**Calculated linear thermal expansion coefficient at 300 K and Debye temperature for crystals of space group P3m1 that contain antimony**

We use UPET to calculate, with PET-OMAD-S, the linear thermal expansion coefficient at 300 K and Debye temperature of 10 crystals of space group P3m1 that contain antimony. The table collects the results. The formula fixes the mean atomic mass, so no calculation enters it.

```
crystal    linear thermal expansion at 300 K (×10⁻⁶/K)  elastic Debye temperature (K)  mean atomic mass (u)
NaLi5Sb2                                          24.9                         305.10                    38
CaMgCdSb2                                         15.1                         238.00                    84
AlGa2Sb3                                           6.0                         249.32                    89
GaAlSb2                                            4.6                         250.66                    85
GaB2Sb3                                            4.4                         307.61                    76
In4SbAs3                                           4.3                         211.14                   101
In2SbAs                                            4.3                         198.44                   107
Ga3SbP2                                            4.2                         318.73                    65
Al2GaSb2P                                          4.2                         296.16                    66
Al4SbAs3                                           3.7                         325.60                    57
```

We find the highest Debye temperature for Al4SbAs3, at 325.60 K, and the lowest Debye temperature for In2SbAs, at 198.44 K. The Debye temperature and the mean atomic mass mostly move in opposite directions in this table. Compare Ga3SbP2 and NaLi5Sb2. The Debye temperature of Ga3SbP2 is higher, 318.73 K against 305.10 K, but its mean atomic mass is higher: 65 u against 38 u.